Crystals that contain cobalt: band gap and net spin moment per atom

These 8 crystals that contain cobalt are listed with their band gap and net spin moment per atom, which we calculated with HSEsol in VASP 6.6.1. The crystal structures were relaxed beforehand with PBEsol, a different method from the one used here. The formula alone gives the mean atomic mass. It does not depend on the calculations.

| crystal | band gap (eV) | mean atomic mass (u) | net moment per atom (μB) |
|---|---|---|---|
| CoHg5O6 (P3m1) | 0.0 | 96 | 0.25 |
| Co3GeSnS2 (R-3m) | 0.0 | 62 | 0.14 |
| CoNi (P4/mmm) | 0.0 | 59 | 1.28 |
| CoS2 (Pa-3) | 0.0 | 41 | 0.33 |
| Li2CoSnS4 (I-42m) | 2.4 | 40 | 0.00 |
| NaCoF4 (Cmmm) | 4.0 | 26 | 0.67 |
| Ca2ZnCoSi4O12 (C2) | 4.3 | 25 | 0.15 |
| CaCoSi2O6 (C2/c) | 4.2 | 25 | 0.30 |

Mean atomic mass and band gap roughly move against each other: where the mean atomic mass is higher, the band gap is mostly smaller.